# Calculated band gap, formation energy and effective electron mass for crystals of 5 elements

For 6 crystals of 5 elements, the band gap, formation energy and effective electron mass were calculated with PBEsol, using VASP, and are collected in the following table.

```
crystal        structure  band gap (eV)  formation energy (eV/atom)  electron mass (mₑ)
Ba2SrTiMoO8          R3m          2.827                     -2.8606                 3.1
BaSr2Si6N2O12        P-3          4.655                     -2.7704                 0.5
Zn4AsPH2O10           P1          2.778                     -1.6035                 0.4
Zr2HfSi2PbO12         C2          2.401                     -2.6512                 2.7
Ca2MgCd2HgO6          Cm          0.754                     -1.8119                 0.3
BaSr2PbHF7            Pm          3.817                     -3.1297                 1.0
```

The largest effective electron mass in the table is found for Ba2SrTiMoO8 (3.1 mₑ), and the smallest for Ca2MgCd2HgO6 (0.3 mₑ). A tendency can be seen for the effective electron mass to be smaller where the formation energy is higher. This does not hold for Ba2SrTiMoO8 and BaSr2PbHF7. The formation energy of Ba2SrTiMoO8 is higher (-2.8606 eV/atom against -3.1297 eV/atom), but its effective electron mass is larger, at 3.1 mₑ against 1.0 mₑ.